The table lists the substitution energy and change in volume per atom of 12 gallium-doped crystals that contain germanium, calculated with PET-OMat-S in UPET.

```
crystal	crystal structure	defect	substitution energy (eV)	change in volume (%)
SiGeSnN4	P2_1/m	Ga-doped, cell of 28 atoms	-0.58	-2.017
Ni2Ge	P6_3/mmc	Ga-doped, cell of 36 atoms	-0.22	-0.032
Si2Ge2SnC	P3m1	Ga-doped, cell of 24 atoms	-0.11	-1.933
GeSn	zinc blende	Ga-doped, cell of 32 atoms	-0.04	-1.536
SiGeSn	P3m1	Ga-doped, cell of 24 atoms	-0.03	-0.194
SiGe7	Amm2	Ga-doped, cell of 32 atoms	0.09	-0.031
SiGe3	P6_3mc	Ga-doped, cell of 32 atoms	0.20	0.102
Ge2SnC	R3m	Ga-doped, cell of 28 atoms	0.23	0.091
Si3Ge2	Imm2	Ga-doped, cell of 30 atoms	0.30	0.188
Si3Ge	Pm	Ga-doped, cell of 24 atoms	0.38	0.960
Si4GeC3	P-43m	Ga-doped, cell of 32 atoms	0.78	0.890
Ti10Si3Ge3	P-62m	Ga-doped, cell of 32 atoms	0.96	0.564
```

Crystals with a higher substitution energy mostly have a larger change in volume per atom as well, though not without exception. Against this tendency, Ga-doped GeSn combines a higher substitution energy than Ga-doped Ni2Ge (-0.04 eV against -0.22 eV) with a change in volume per atom that is smaller (-1.536 % against -0.032 %). For the 5 crystals that contain tin, the mean change in volume per atom comes to -1.118 %. The remaining crystals average 0.377 %. Each defect is neutral, and its energy is defined by exchange of atoms with the pure elements.